### Computed density and volume per atom for crystals that contain tungsten

We calculate the density and volume per atom of 15 crystals that contain tungsten with PBE, using the unnamed code, and collect the values in the table below. Unlike the other columns, the mean atomic mass requires no calculation beyond the formula. Volumes from PBE tend to come out slightly above measured values, which makes the densities slightly too low.

| crystal | structure | density (g/cm³) | volume per atom (Å³) | mean atomic mass (u) |
|---|---|---|---|---|
| TaW4 | I4/m | 17.98 | 16.9 | 183 |
| CuW2 | P6_422 | 15.93 | 15.0 | 144 |
| Ta10NbAl4W | P1 | 13.03 | 17.5 | 137 |
| AlW3Mo | P4mm | 12.82 | 17.5 | 135 |
| WGe | Pnma | 12.98 | 16.4 | 128 |
| Nb3W | ReO3 type | 6.46 | 29.7 | 116 |
| W3C2 | P-3m1 | 16.27 | 11.8 | 115 |
| Zr3W | Cmmm | 8.70 | 21.8 | 114 |
| WSe2 | Fm-3m | 9.23 | 20.5 | 114 |
| WC | zinc blende | 12.54 | 13.0 | 98 |
| WC | wurtzite | 12.82 | 12.7 | 98 |
| LiW3N3 | Pm-3m | 13.72 | 10.4 | 86 |
| WS2 | P-1 | 6.13 | 22.4 | 83 |
| ZrWS3 | Cmmm | 5.05 | 24.4 | 74 |
| WSi4 | Amm2 | 6.42 | 15.3 | 59 |

The largest volume per atom belongs to Nb3W (29.7 Å³), the smallest to LiW3N3 (10.4 Å³). In general, the volume per atom falls as the density rises, although not in every case. TaW4 departs from this tendency: its density is higher than that of WC (wurtzite) (17.98 g/cm³ against 12.82 g/cm³), yet its volume per atom is larger (16.9 Å³ against 12.7 Å³). TaW4 has the larger volume per atom, yet it is denser than WC (wurtzite). Its atoms are heavier on average, 183 u against 98 u, and since density is the mean atomic mass divided by the volume per atom, this accounts for the difference.